Calculated elastic constant C44 and elastic constant C12 of crystals with the bcc structure

The table lists elastic constant C44 and elastic constant C12 for 8 crystals with the bcc structure. All values were calculated with optB88-vdW in CP2K 2026.2.

| crystal | C44 (GPa) | C12 (GPa) |
|---|---|---|
| K | 3 | 4.5 |
| Nb | 6 | 137.7 |
| Ba | 10 | 8.7 |
| Li | 12 | 13.0 |
| Ag | 53 | 88.8 |
| Ta | 73 | 158.5 |
| Mo | 97 | 163.6 |
| W | 141 | 198.6 |

Crystals with a higher elastic constant C44 mostly have a higher elastic constant C12 as well. The trend does not hold for Li and Nb. Although the elastic constant C44 of Li is higher (12 GPa versus 6 GPa), its elastic constant C12 is lower (13.0 GPa versus 137.7 GPa). The highest elastic constant C12 in the table belongs to W, at 198.6 GPa, and the lowest to K, at 4.5 GPa.